## Films with (110) faces that contain carbon: mean nearest-neighbour distance and surface energy

Calculations with PET-OMat-S, run in UPET 0.3.1, supplied the mean nearest-neighbour distance and surface energy of the 8 films with (110) faces that contain carbon collected in the table below.

| crystal | crystal structure | film | mean nearest-neighbour distance (Å) | surface energy (J/m²) |
|---|---|---|---|---|
| BPC2(110) | P222_1 | 14.3 Å | 1.67 | 1.67 |
| TiNbCN(110) | P4/mmm | 4.3 Å | 2.11 | 1.25 |
| Hf4NbC5(110) | I4/mmm | 6.9 Å | 2.26 | 1.63 |
| W6C5(110) | C2/m | 4.4 Å | 2.04 | 2.08 |
| GdC2(110) | I4/mmm | 13.0 Å | 1.70 | 0.54 |
| Zr2CN(110) | P4/mmm | 9.3 Å | 2.26 | 1.28 |
| HfTi2CN2(110) | I4/mmm | 6.6 Å | 2.11 | 1.13 |
| TaC(110) | zinc blende | 10.1 Å | 2.05 | 2.02 |

No consistent relation between the surface energy and the mean nearest-neighbour distance emerges from these values.